**Computed maximum atomic spin moment and gap between filled and empty levels for a set of nitrogen-doped crystals that contain oxygen**

Calculated maximum atomic spin moment and gap between filled and empty levels are given below for 7 nitrogen-doped crystals that contain oxygen. All values were obtained with PBEsol using SIESTA. Structural relaxation was carried out separately, with PBE, before these values were calculated.

```
crystal,crystal structure,defect,max. spin moment of an atom (μB),gap between filled and empty levels (eV)
SnSiO4,C222_1,"N-doped, cell of 24 atoms",0.8,0.93
Mg5ZnO6,C2/m,"N-doped, cell of 24 atoms",0.6,0.00
TiO2,Pnma,"N-doped, cell of 24 atoms",0.7,0.38
La5YO9,R3,"N-doped, cell of 30 atoms",0.6,0.00
ZnSnO3,R32,"N-doped, cell of 40 atoms",0.7,0.41
InGaZnO4,R3m,"N-doped, cell of 28 atoms",0.5,0.00
YNbO4,P2/c,"N-doped, cell of 24 atoms",0.6,0.69
```

The 3 crystals that contain zinc have a mean gap between filled and empty levels of 0.14 eV. For the remainder the mean is 0.50 eV. The gap between filled and empty levels and the maximum atomic spin moment tend to go up and down together across the table. N-doped TiO2 and N-doped YNbO4 run against this trend. The maximum atomic spin moment of N-doped TiO2 is larger (0.7 μB versus 0.6 μB), while its gap between filled and empty levels is smaller (0.38 eV versus 0.69 eV).